The following table gives calculated values for the change in volume per atom and distance to the site's neighbours of 12 point defects in crystals that contain gallium. All values come from PBE calculations performed in VASP 6.6.1.

| crystal | crystal structure | defect | change in volume (%) | mean distance to neighbours (Å) |
|---|---|---|---|---|
| AlGaIn2P4 | R3m | 25% Te | 10.75 | 2.876 |
| GaInAsP | Cm | 25% Te | 5.60 | 2.791 |
| GaInSbP | P3m1 | 25% Sn | 3.75 | 2.601 |
| Al2GaAs2P | P3m1 | Te-doped, cell of 24 atoms | 2.67 | 2.704 |
| LaGaO3 | R-3c | 4.17% F | 2.60 | 2.210 |
| Al2Ga2As3P | P3m1 | 8.33% Te | 2.40 | 2.719 |
| Al3Ga3As4P2 | Cm | 16.7% Hg | 1.71 | 2.628 |
| Ga7Sb3As4 | R3 | Se-doped, cell of 28 atoms | 1.34 | 2.626 |
| GaInN2 | R3m | 6.25% O | 0.96 | 2.124 |
| Al2GaN3 | P-3m1 | C-doped, cell of 48 atoms | 0.47 | 2.110 |
| Ga2Pt | I4/mmm | 25% Zn, −0.8% biaxial strain in the (001) plane | -0.42 | 2.616 |
| GaInSb2 | P3m1 | 5.56% Si | -1.69 | 2.535 |

As a rule, those crystals whose change in volume per atom is larger also have a distance to the site's neighbours that is larger. An exception is GaInSbP with 25% Sn compared with Al2Ga2As3P with 8.33% Te. Its change in volume per atom is larger: 3.75 % versus 2.40 %. Its distance to the site's neighbours is smaller: 2.601 Å versus 2.719 Å.